# Crystals of space group P3m1 that contain oxygen: mean nearest-neighbour distance and density

I calculated the mean nearest-neighbour distance and density for 15 crystals of space group P3m1 that contain oxygen with PET-OMat-S, using UPET, and list the results below. The mean atomic mass needs no calculation. I derived it from the formula of each crystal.

\begin{tabular}{lrrr}
\hline
crystal & mean atomic mass (u) & mean nearest-neighbour distance (Å) & density (g/cm³) \\
\hline
CdHgO2 & 86.2 & 2.25 & 8.01 \\
La5AlO9 & 57.7 & 2.32 & 6.20 \\
LaFeO3 & 48.6 & 2.11 & 5.69 \\
BaSr2Ti2SnO9 & 44.7 & 2.15 & 5.68 \\
MgZn3Cd2O6 & 45.1 & 2.03 & 5.42 \\
MgZn2CdO4 & 41.4 & 2.02 & 5.12 \\
CaZnCd2O4 & 49.3 & 2.14 & 5.07 \\
MgCdSn2O4 & 54.8 & 2.15 & 4.94 \\
MgCdCo2O4 & 39.8 & 2.02 & 4.93 \\
YScO3 & 36.4 & 2.17 & 4.80 \\
Mg4WSiO8 & 31.2 & 1.88 & 4.44 \\
Mg3Zn5O8 & 33.0 & 2.00 & 4.44 \\
MgZnO2 & 30.4 & 2.00 & 4.10 \\
Mg4SiSnO8 & 26.6 & 1.88 & 3.78 \\
Mg4TiSiO8 & 21.5 & 1.84 & 3.18 \\
\hline
\end{tabular}

I find the largest value of mean nearest-neighbour distance for La5AlO9, 2.32 Å, and the smallest for Mg4TiSiO8, 1.84 Å. I see a general tendency for mean nearest-neighbour distance and mean atomic mass to increase together. The tendency does not hold for YScO3 and LaFeO3. Although YScO3 has the larger mean nearest-neighbour distance, 2.17 Å compared with 2.11 Å, its mean atomic mass of 36.4 u is lower than the 48.6 u of LaFeO3.